VASP was used with PBE to calculate distance to the site's neighbours and substitution energy. The calculations cover 14 point defects in crystals that contain silver. The table below gives the results.

```
crystal	crystal structure	defect	mean distance to neighbours (Å)	substitution energy (eV)
LiAgF2	I-42d	Zn-doped, cell of 32 atoms	1.95	2.34
Ag2O	P4_2/nnm	N-doped, −1.6% biaxial strain in the (001) plane, cell of 24 atoms	2.02	2.96
AlGaAg2O4	P-3m1	Sc-doped, cell of 32 atoms	2.10	-0.95
Ag3AsS4	P-43m	Ge-doped, cell of 32 atoms	2.26	-0.93
CuAgS	Cmcm	Cd-doped, cell of 24 atoms	2.50	0.78
Mg2CuAgSb2	R3m	Mn-doped, cell of 24 atoms	2.75	0.61
LiAg	R-3m	Cu-doped, cell of 32 atoms	2.80	0.33
Ag3BrCl2	Immm	Cu-doped, cell of 30 atoms	2.87	0.15
Al5CoAg2	P-3m1	Ga-doped, cell of 32 atoms	2.88	0.08
AlAg	P2/m	Au-doped, cell of 32 atoms	2.91	-0.27
Ag4SeS	Amm2	Bi-doped, cell of 24 atoms	2.93	1.25
Ag	fcc	Au-doped, cell of 27 atoms	2.93	-0.20
InAg3	Cu3Au type	Ge-doped, cell of 32 atoms	2.97	0.53
Ag2Se	P2_12_12_1	Bi-doped, cell of 24 atoms	3.02	0.85
```

The substitution energy does not follow the distance to the site's neighbours in any clear way here. For Bi-doped Ag2Se, the distance to the site's neighbours is 3.02 Å. No other crystal in the table reaches this value. At the other end, Zn-doped LiAgF2 has the smallest distance to the site's neighbours, 1.95 Å. Defect energies are given for atoms exchanged with the pure elements. The defects carry no charge.